**Calculated volume per atom and minimum direct gap of crystals that contain lanthanum**

For 13 crystals that contain lanthanum, the volume per atom and minimum direct gap were calculated with PBEsol using GPAW, and the results are given in the following table.

```
crystal,structure,volume per atom (Å³),minimum direct gap (eV)
LaTiAlSnO6,F-43m,11.32,2.1
La2MgTiO6,P2_1/c,12.09,3.3
LaYSc2O6,I-42m,12.51,3.3
La4Zr3O12,R-3,13.48,4.0
La2TaNbO8,C2,13.54,3.9
KLaZrHfO6,F-43m,13.87,2.7
KLaTiO4,P4/nmm,13.99,2.6
LaVO4,I4_1/amd,14.96,3.0
Ba2LaTaO6,Pmm2,17.82,3.2
LaScO3,P-6m2,18.30,1.9
LaLuO3,P-6m2,19.66,2.0
NaLaMg4As4,P2/m,23.66,0.8
LaAlGaSb3,P3m1,33.58,0.4
```

- The largest volume per atom in the table was that of LaAlGaSb3 (33.58 Å³), and the smallest was that of LaTiAlSnO6 (11.32 Å³).
- The volume per atom and the minimum direct gap generally moved in opposite directions: a larger volume per atom mostly went with a smaller minimum direct gap.
- One exception was La2TaNbO8, whose volume per atom of 13.54 Å³ was larger than the 11.32 Å³ of LaTiAlSnO6, while its minimum direct gap, 3.9 eV, was larger than that of LaTiAlSnO6, 2.1 eV.

It should be kept in mind that calculations of this kind did not establish that each crystal could be prepared, and some existed only in theory.